**Volume per atom and elastic constant C44 of crystals that contain palladium**

This table holds calculated values of the volume per atom and elastic constant C44 for 10 crystals that contain palladium. The calculations were done in the unnamed plane-wave code at the LDA level.

```
crystal                volume per atom (Å³)  C44 (GPa)
MnPd (CsCl type)                      13.89     102.22
FePd (CsCl type)                      13.02      98.25
LiPd7 (Fm-3m)                         13.81      86.74
ScPdSn (half-Heusler)                 20.45      33.63
CePdSn (half-Heusler)                 23.65      28.38
YPdSn (half-Heusler)                  22.79      23.68
Na2PdC2 (P-3m1)                       16.95      10.02
K2PdC2 (P-3m1)                        22.10       6.28
Rb2PdC2 (P-3m1)                       24.39       5.26
Cs2PdC2 (P-3m1)                       26.84       4.38
```

Crystals with a larger volume per atom mostly have a lower elastic constant C44, although this is a tendency rather than a strict rule. An exception appears with CePdSn and Na2PdC2. The elastic constant C44 of CePdSn is higher (28.38 GPa, against 10.02 GPa for Na2PdC2), even though CePdSn has the larger volume per atom (23.65 Å³, against 16.95 Å³).